This table covers 11 crystals that contain indium. For each crystal it gives elastic constant C11, Poisson's ratio, shear modulus and minimum optical phonon frequency. The values come from PET-OMat-S calculations run in UPET 0.3.1.

```
crystal,C11 (GPa),Poisson's ratio,shear modulus (GPa),min. optical phonon at Γ (cm⁻¹)
NaInPtPb (F-43m),72.26,0.40,13,69.70
InAg9Sn2 (P-6m2),88.56,0.42,12,10.26
In2TlP3 (I-4m2),97.49,0.28,28,44.73
Mn4In5Ni (P4/mmm),112.59,0.27,37,41.80
In8P3N5 (P3m1),130.99,0.31,36,28.13
YIn2Ru3 (P6/mmm),152.41,0.37,37,-103.49
TiInO3 (R3c),216.23,0.31,50,-155.42
ScIn3C3 (P6_3/mmc),225.39,0.26,62,44.23
ZrTiInC (P-6m2),227.96,0.22,76,59.81
YSc2In2N5 (I4mm),320.36,0.24,104,89.38
Sc4InN5 (R-3m),376.67,0.23,124,94.47
```

Crystals with a higher Poisson's ratio mostly have a lower shear modulus. YIn2Ru3 and In2TlP3 are an example of an exception. Although the Poisson's ratio of YIn2Ru3 is higher, at 0.37 against 0.28, its shear modulus is higher, at 37 GPa against 28 GPa. The Poisson's ratio ranges from 0.22 for ZrTiInC to 0.42 for InAg9Sn2. Consider the 3 crystals that contain scandium. Their Poisson's ratio averages 0.24. The remaining crystals average 0.32. In the phonon table, a negative frequency is the convention for an imaginary one. Any imaginary frequency indicates that this form of the structure is unstable. These calculations do not show whether all of the crystals can be made. Some of them exist only on paper.